The table below collects the calculated minimum direct gaps of 17 crystals that contain gallium, obtained with r2SCAN in VASP. The mean atomic mass is given by the chemical formula alone and was not calculated.

```
crystal        structure  minimum direct gap (eV)  mean atomic mass (u)
GaIn4BP6              Cm                     0.73                    60
GaInN2             I-42d                     0.77                    53
Ga2PN              P-4m2                     0.93                    46
Al5Ga3N8              P1                     3.88                    29
GaSb3As4             R3m                     0.69                    92
Al3Ga2In3N8         P3m1                     0.90                    42
Sc5GaN6           P4/mmm                     0.49                    32
Y2ScGaN4            R-3m                     1.82                    44
AlGaO3               R3m                     3.80                    29
Ga3AgAs2Te2        P-4m2                     0.24                    90
GaAs         zinc blende                     0.94                    72
AlGa3InSb5           R3m                     0.25                    96
Al3Ga3Sb5As         P3m1                     0.37                    81
Li2GaInS4          I-42m                     2.56                    41
GaCuSiO4              Cc                     1.28                    32
LuGaO3               R3c                     4.35                    59
Ga3In4As6P           R3m                     0.22                    82
```

A higher mean atomic mass is, for the most part, accompanied by a smaller minimum direct gap. One exception is LuGaO3: its mean atomic mass is higher than that of Sc5GaN6 (59 u against 32 u), yet its minimum direct gap, 4.35 eV, is larger than that of Sc5GaN6, 0.49 eV. Averaged over the 3 crystals that contain oxygen, the minimum direct gap comes to 3.14 eV, while the others average 1.06 eV.